# Crystals of space group R-3m compared by density of states near the Fermi level and Fermi velocity

Listed are 16 crystals of space group R-3m together with their density of states near the Fermi level and Fermi velocity. The values were calculated in FLEUR with PBE. All structures used here were previously relaxed with PBEsol. The column giving the mean atomic mass follows from the formula and therefore carries no computational uncertainty.

| crystal | mean atomic mass (u) | DOS within 0.2 eV of the Fermi level (states/eV per atom) | mean Fermi velocity (×10⁵ m/s) |
|---|---|---|---|
| AlGa | 48.35 | 0.41 | 13.94 |
| AgAu | 152.42 | 0.27 | 13.49 |
| Ag | 107.87 | 0.27 | 12.99 |
| CuSbTe2 | 110.13 | 0.34 | 8.62 |
| Ga2AsP | 61.34 | 0.46 | 8.19 |
| InAuTe2 | 141.75 | 0.55 | 7.84 |
| W3Mo | 161.87 | 0.49 | 7.75 |
| TaWC2 | 97.20 | 0.37 | 7.54 |
| Ga2SbBr | 85.28 | 0.47 | 6.06 |
| PtIr | 193.65 | 1.30 | 4.92 |
| Ti2SiC | 33.96 | 0.46 | 4.10 |
| CoNi2Pt | 92.85 | 1.19 | 3.14 |
| YHf2 | 148.63 | 1.20 | 2.98 |
| Lu2Y | 146.28 | 1.45 | 2.71 |
| Y2C | 63.27 | 0.92 | 2.27 |
| NaNiO2 | 28.42 | 0.54 | 1.37 |

For most pairs of crystals in the table, the one with the higher Fermi velocity has the lower density of states near the Fermi level. One departure from this pattern concerns PtIr and NaNiO2. The Fermi velocity of PtIr is higher (4.92 ×10⁵ m/s against 1.37 ×10⁵ m/s), while its density of states near the Fermi level is higher (1.30 states/eV per atom against 0.54 states/eV per atom). Among the crystals listed, AlGa has the highest Fermi velocity, at 13.94 ×10⁵ m/s, and NaNiO2 the lowest, at 1.37 ×10⁵ m/s.